Formation energies for crystals of space group Pmn2_1 that contain phosphorus

The table below gives the formation energies of 16 crystals of space group Pmn2_1 that contain phosphorus, which I calculated with PBE in GPAW. The mean atomic mass is not a calculated result but follows directly from the formula.

```
crystal,formation energy (eV/atom),mean atomic mass (u)
Ag2As2PBr,0.0484,79.4
CoCu2AuP2,-0.0340,74.2
Ni2PI,-0.1401,68.8
In2SbP,-0.1654,95.6
In2AsP,-0.2500,83.9
Cu3PS4,-0.2802,43.7
Al2SbP,-0.3584,51.7
AlInAsP,-0.3936,61.9
Mo2AsP,-0.4163,74.4
CrCo2ReP2,-0.4584,69.7
Co2ReMoP2,-0.4870,77.0
MnFeNi2P2,-0.5039,48.4
Al2AsP,-0.5547,40.0
NbCo2ReP2,-0.6273,76.5
Ti2CoAuP2,-0.6827,68.9
TaNbAsP,-0.8042,94.9
```

I find the largest value of formation energy for Ag2As2PBr, 0.0484 eV/atom, and the smallest for TaNbAsP, -0.8042 eV/atom. There is no evident tendency linking formation energy and mean atomic mass among these entries.